The table lists change in volume per atom, density of states near the Fermi level and distance to the site's neighbours for 13 point defects in crystals that contain yttrium, calculated with r2SCAN in the unnamed code.

| crystal | crystal structure | defect | change in volume (%) | DOS within 0.4 eV of the Fermi level (states/eV per atom) | mean distance to neighbours (Å) |
|---|---|---|---|---|---|
| LaY | P3m1 | 4.17% K | 0.73 | 1.44 | 3.849 |
| Y | fcc | Ag-doped, cell of 27 atoms | -2.28 | 1.62 | 3.535 |
| Th3Y | Cu3Au type | Hf-doped, cell of 32 atoms | -1.23 | 1.49 | 3.513 |
| YZr2Ti | P3m1 | 4.17% Lu | 0.40 | 1.15 | 3.180 |
| Y2Al3SiSn | Cm | In-doped, cell of 28 atoms | 0.00 | 0.31 | 2.941 |
| YSi3 | I4/mmm | 25% Hf | -3.24 | 0.39 | 2.910 |
| YPt2Ge2 | Cmme | As-doped, cell of 30 atoms | 0.37 | 0.47 | 2.519 |
| YIr2Si2 | I4/mmm | Ge-doped, cell of 25 atoms | 0.68 | 0.29 | 2.467 |
| Y4TaN5 | I4 | O-doped, cell of 40 atoms | -0.55 | 0.23 | 2.436 |
| YSi2 | I4_1/amd | Ga-doped, cell of 54 atoms | 0.20 | 0.40 | 2.388 |
| YSc4N5 | I4/mmm | Cd-doped, cell of 50 atoms | -0.58 | 0.11 | 2.386 |
| YB4 | P4/mbm | Al-doped, cell of 40 atoms | 4.18 | 0.12 | 1.956 |
| YC2 | I4/mmm | N-doped, cell of 24 atoms | -0.83 | 0.24 | 1.298 |

Where the density of states near the Fermi level is higher, the distance to the site's neighbours is usually larger too. An exception: As-doped YPt2Ge2 has a higher density of states near the Fermi level than In-doped Y2Al3SiSn (0.47 states/eV per atom against 0.31 states/eV per atom), while its distance to the site's neighbours is smaller (2.519 Å against 2.941 Å). The density of states near the Fermi level is highest for Ag-doped Y, at 1.62 states/eV per atom, and lowest for Cd-doped YSc4N5, at 0.11 states/eV per atom.